# Table of crystals that contain copper with minimum direct gaps

Below are 17 crystals that contain copper. The columns give their minimum direct gaps. These values come from PBEsol calculations in VASP 6.6.1. The mean atomic mass is a property of the formula. The calculations do not produce it.

| crystal | mean atomic mass (u) | minimum direct gap (eV) |
|---|---|---|
| BeCuN (P2_1/c) | 28.86 | 1.0 |
| InCuC2O6 (R-3) | 29.84 | 0.3 |
| Na2Cu2WO6 (C2/m) | 41.17 | 0.8 |
| Li2CuAgS2 (P-6m2) | 41.57 | 0.2 |
| Al2Cu2SeS3 (C2) | 44.53 | 1.5 |
| NaY2CuS4 (Cmcm) | 49.07 | 1.0 |
| AlCuSeS (I2_12_12_1) | 50.39 | 1.3 |
| Cu4PbP10 (R3m) | 51.41 | 0.9 |
| ScInCu2S4 (I-4) | 51.89 | 1.2 |
| LiTa2CuO6 (R3) | 52.84 | 1.1 |
| CuTeCN (P6_3mc) | 54.29 | 1.4 |
| K5CuSb2 (R-3m) | 62.82 | 1.0 |
| TiCu2HgS4 (I-42m) | 62.97 | 0.4 |
| CuAgHgSiS4 (I-4) | 66.04 | 0.4 |
| AlInCu2Se4 (I-4) | 73.10 | 0.3 |
| Cu2PbO2 (C2/c) | 73.26 | 0.7 |
| TaCu3Te2Se2 (Cmm2) | 98.09 | 1.6 |

No clear link between the minimum direct gap and the mean atomic mass appears in this table. Of all crystals here, TaCu3Te2Se2 has the largest minimum direct gap. Its value is 1.6 eV. The smallest minimum direct gap is that of Li2CuAgS2, at 0.2 eV.